### Computed mean nearest-neighbour distance, bulk modulus and shear modulus for a set of crystals that contain silver

Calculated mean nearest-neighbour distance, bulk modulus and shear modulus are given below for 8 crystals that contain silver. All values were obtained with PET-MAD-S 1.6 using UPET 0.3.1.

| crystal | mean nearest-neighbour distance (Å) | bulk modulus (GPa) | shear modulus (GPa) |
|---|---|---|---|
| GaAgSe2 (I-42d) | 2.48 | 53.13 | 17 |
| ScInAg2S4 (I-4) | 2.48 | 54.26 | 9 |
| Li2AgF3 (P6_3/mcm) | 2.10 | 65.03 | 18 |
| Cu4AgSn (F-43m) | 2.61 | 113.21 | 41 |
| NaAgSe (P4/nmm) | 2.86 | 37.58 | 17 |
| K4AgAuAs2 (C2/m) | 2.96 | 23.68 | 11 |
| CuAg3I4 (P-43m) | 2.70 | 31.31 | 6 |
| AgAuPt2 (P2/m) | 2.79 | 172.20 | 46 |

On the whole, the shear modulus tends to be higher where the bulk modulus is higher. ScInAg2S4 does not follow this pattern: its bulk modulus is higher than that of NaAgSe (54.26 GPa against 37.58 GPa), yet its shear modulus is lower (9 GPa against 17 GPa).